## A table of band gap and net spin moment per atom for single layers that contain chlorine

This table covers 9 single layers that contain chlorine. For each, it gives the band gap and net spin moment per atom, calculated with r2SCAN in GPAW. The structures come from an earlier relaxation with PBEsol.

| crystal | band gap (eV) | net moment per atom (μB) |
|---|---|---|
| NiBrCl | 1.901 | 0.67 |
| CrClO | 1.718 | 1.00 |
| NiICl | 0.890 | 0.67 |
| MnPbI2Cl2 | 2.945 | 0.83 |
| Ti2Br3Cl3 | 0.410 | 0.25 |
| CrBr2Cl | 2.291 | 0.75 |
| CrCl3 | 2.643 | 0.75 |
| IrRuCl6 | 0.453 | 0.12 |
| TiCl3 | 0.339 | 0.25 |

Crystals with a larger net spin moment per atom tend to have a larger band gap. CrClO and CrCl3 go against this trend. The net spin moment per atom of CrClO is larger (1.00 μB against 0.75 μB). Yet its band gap is smaller: 1.718 eV against 2.643 eV. The 3 crystals that contain chromium have a mean net spin moment per atom of 0.83 μB. The others have a mean of 0.47 μB. The net spin moment per atom is largest for CrClO, at 1.00 μB, and smallest for IrRuCl6, at 0.12 μB.